Crystals that contain tin compared by density, Young's modulus and Debye temperature

The table lists the density, Young's modulus and Debye temperature of 8 crystals that contain tin. All values were calculated with PBE in the unnamed code.

```
crystal     structure  density (g/cm³)  Young's modulus (GPa)  elastic Debye temperature (K)
SiSn3C4         P-43m              6.1                    242                          543.1
KLaSn2O6         Pmm2              6.1                    196                          493.2
GeSn3O8         P-4m2              5.8                    136                          418.1
SrHf2SnO6        Pmm2              7.6                    149                          376.0
SnSiO4          P-3m1              2.6                     67                          363.1
SiGe2Sn            Cm              4.7                     96                          323.0
Cd2Sn2As3P         C2              5.2                     62                          232.8
AlSn          WC type              4.8                     46                          217.0
```

Of all entries, SiSn3C4 shows the highest Young's modulus (242 GPa). The lowest Young's modulus belongs to AlSn (46 GPa). The Debye temperature and the Young's modulus tend to rise together. Some crystals do not follow this. GeSn3O8 has a higher Debye temperature than SrHf2SnO6, at 418.1 K against 376.0 K. Yet its Young's modulus is lower, at 136 GPa against 149 GPa.